Films with (11-20) faces: surface energy, ionisation energy, band gap and electron affinity

The following 11 films with (11-20) faces were calculated with PBE in CP2K 2026.2, and the table reports their surface energy, ionisation energy, band gap and electron affinity.

| crystal | crystal structure | film | surface energy (J/m²) | ionisation energy (eV) | band gap (eV) | electron affinity (eV) |
|---|---|---|---|---|---|---|
| Ge2SnPb3C2(11-20) | P3m1 | 4.1 Å | 0.4 | 4.4 | 0.44 | 4.0 |
| In2SbP(11-20) | P3m1 | 13.3 Å | 0.3 | 4.7 | 0.47 | 4.2 |
| GeTe(11-20) | R3m | 8.4 Å | 0.2 | 4.7 | 0.70 | 4.0 |
| Mg2PCl(11-20) | P3m1 | 5.9 Å | 0.7 | 5.2 | 1.04 | 4.2 |
| AlInP2(11-20) | R3m | 8.1 Å | 0.7 | 5.7 | 1.55 | 4.1 |
| AlGaInAs3(11-20) | P3m1 | 4.2 Å | 0.4 | 5.3 | 1.69 | 3.6 |
| Al3In2SbAs4(11-20) | R3m | 4.3 Å | 0.4 | 5.4 | 1.71 | 3.7 |
| YCuTeO(11-20) | P3m1 | 4.0 Å | 0.2 | 4.4 | 1.93 | 2.5 |
| Cd5Te4Se(11-20) | R3m | 4.6 Å | 0.2 | 5.4 | 1.97 | 3.5 |
| Zn2SeS(11-20) | R3m | 4.0 Å | 0.3 | 6.0 | 2.65 | 3.4 |
| SrPbF4(11-20) | R-3m | 4.2 Å | 0.3 | 6.8 | 5.22 | 1.5 |

A mean electron affinity of 4.2 eV is found for the 3 crystals that contain phosphorus, against 3.3 eV for all other entries. Crystals with a larger band gap tend to have a smaller electron affinity, although the trend is not without exceptions. A case that does not fit is the comparison of Mg2PCl(11-20) (band gap 1.04 eV, electron affinity 4.2 eV) with Ge2SnPb3C2(11-20) (band gap 0.44 eV, electron affinity 4.0 eV), where the larger band gap is accompanied by a larger electron affinity.